**Crystals that contain selenium: effective electron mass and band gap**

LDA+U calculations in VASP give the effective electron mass and band gap of the 6 crystals that contain selenium listed here. Before these calculations, all structures had been relaxed with r2SCAN.

| crystal | electron mass (mₑ) | band gap (eV) |
|---|---|---|
| MgZnTeSe (Cc) | 0.13 | 1.719 |
| Zn2TeSe (I-42d) | 0.09 | 1.298 |
| Mg3ZnTe2Se2 (C2) | 0.15 | 1.896 |
| InCuSeS (P-4) | 0.05 | 0.328 |
| MgZn3Te2Se2 (C2) | 0.11 | 1.462 |
| Cu2SiSe3 (Cc) | 0.09 | 0.593 |

The effective electron mass mostly rises with the band gap: a larger band gap tends to mean a larger effective electron mass. For the 3 crystals that contain magnesium, the mean effective electron mass is 0.13 mₑ. For the rest it is 0.08 mₑ. At 0.15 mₑ, the effective electron mass of Mg3ZnTe2Se2 is the largest in the table. At 0.05 mₑ, that of InCuSeS is the smallest.